# Calculated maximum zone-centre phonon frequency without LO shift, lattice parameter c and volume per atom of crystals with the hcp structure

The table below lists the calculated maximum zone-centre phonon frequency without LO shift, lattice parameter c and volume per atom of 6 crystals with the hcp structure. All values were obtained with AM05 in VASP.

```
crystal	max. phonon at Γ, no LO shift (cm⁻¹)	c (Å)	volume per atom (Å³)
La	80.9	5.9977	35.14
Y	155.0	5.6094	31.62
Hf	102.8	4.9927	21.56
Cd	95.7	5.6382	21.18
Ti	194.0	4.5946	16.74
Co	273.4	3.9559	10.29
```

There is a general tendency for the maximum zone-centre phonon frequency without LO shift to be lower in crystals whose lattice parameter c is larger. Against this trend, Y has a larger lattice parameter c than Hf (5.6094 Å versus 4.9927 Å), and still the maximum zone-centre phonon frequency without LO shift of Y is higher: 155.0 cm⁻¹ against 102.8 cm⁻¹. The highest maximum zone-centre phonon frequency without LO shift in the table belongs to Co, at 273.4 cm⁻¹, and the lowest to La, at 80.9 cm⁻¹.